### Table of Drude plasma energy and minimum optical phonon frequency for crystals that contain hydrogen

Here are 6 crystals that contain hydrogen. For each I give the Drude plasma energy and minimum optical phonon frequency as I calculated them at the r2SCAN level with the unnamed plane-wave code.

| crystal | Drude plasma energy (eV) | min. optical phonon at Γ (cm⁻¹) |
|---|---|---|
| HfH2 (I4/mmm) | 4.1 | 1018.81 |
| NbH2 (fluorite) | 6.1 | 1058.38 |
| TiH2 (I4/mmm) | 3.2 | 1086.24 |
| LaH2 (fluorite) | 4.0 | 807.30 |
| ZrH2 (I4/mmm) | 3.7 | 1002.74 |
| LuH2 (fluorite) | 5.3 | 975.65 |

There is no pattern I can make out linking Drude plasma energy to minimum optical phonon frequency for these crystals. For the series TiH2 3.2 eV, ZrH2 3.7 eV, HfH2 4.1 eV, the Drude plasma energy increases at each step down the group. Of all the crystals here, NbH2 has the highest Drude plasma energy, 6.1 eV, and TiH2 the lowest Drude plasma energy, 3.2 eV.